Crystals with the Heusler structure compared by density of states near the Fermi level and Fermi velocity

The table lists the density of states near the Fermi level and Fermi velocity of 9 crystals with the Heusler structure, calculated with PBE in Elk. All structures had been relaxed with PBEsol first. Mean atomic mass comes from the formula, not from the calculations.

```
crystal,mean atomic mass (u),DOS within 0.2 eV of the Fermi level (states/eV per atom),mean Fermi velocity (×10⁵ m/s)
LiIn2Pt,107.9,0.25,10.9
Mg2CdAu,89.5,0.28,12.8
LiCdAg2,83.8,0.29,12.1
LiCd2Pt,106.7,0.32,10.6
Ca2LiTl,72.9,0.52,3.5
Ni2AgGe,74.5,0.58,5.7
TaNbMo2,116.4,0.59,8.1
AlCu2Ru,63.8,0.60,3.8
TiNbMo2,83.2,1.09,5.1
```

Broadly, Fermi velocity and density of states near the Fermi level run opposite, so a higher Fermi velocity usually means a lower density of states near the Fermi level. Compare TaNbMo2 and Ca2LiTl: the Fermi velocity is 8.1 ×10⁵ m/s against 3.5 ×10⁵ m/s, so higher for TaNbMo2, but the density of states near the Fermi level of TaNbMo2, 0.59 states/eV per atom, is higher than the 0.52 states/eV per atom of Ca2LiTl. The highest density of states near the Fermi level belongs to TiNbMo2 (1.09 states/eV per atom), the lowest to LiIn2Pt (0.25 states/eV per atom). Averaged over the 3 crystals that contain cadmium, the density of states near the Fermi level is 0.30 states/eV per atom, against 0.60 states/eV per atom for the remainder.